Calculated volume per atom, density and shear modulus of crystals that contain tantalum

The volume per atom, density and shear modulus reported here for 10 crystals that contain tantalum are calculated values. They were obtained with UPET, using PET-OMAD-S. The column for the mean atomic mass contains no calculated results, since this quantity is determined by the formula.

```
crystal	volume per atom (Å³)	density (g/cm³)	shear modulus (GPa)	mean atomic mass (u)
TaRh (P4/mmm)	15.372	15.3	81.04	141.9
Ta3Ga2 (P4/mbm)	16.197	14.0	102.41	136.5
TaNbSb2 (Imm2)	20.720	10.4	65.62	129.3
TiTa (Cmmm)	16.982	11.2	16.15	114.4
Ta3P2C (R32)	14.145	12.1	116.81	102.8
Ta5P6 (P6_3/mcm)	16.146	10.2	71.38	99.1
Ta3WN4 (P-3m1)	10.474	15.5	218.27	97.8
Zr3TaSi2Ge2 (Fmmm)	17.544	7.8	39.37	82.0
TaNbC2 (Imm2)	11.319	10.9	118.32	74.5
Sc2TaNbN4 (P3m1)	10.623	8.2	168.11	52.5
```

The shear modulus ranges from 16.15 GPa for TiTa to 218.27 GPa for Ta3WN4. Where the volume per atom is larger, the shear modulus is mostly lower. This trend is not followed by TaNbSb2 and TiTa. For TaNbSb2, the volume per atom is 20.720 Å³ and the shear modulus is 65.62 GPa, while for TiTa they are 16.982 Å³ and 16.15 GPa. Thus the volume per atom of TaNbSb2 is larger, but its shear modulus is higher.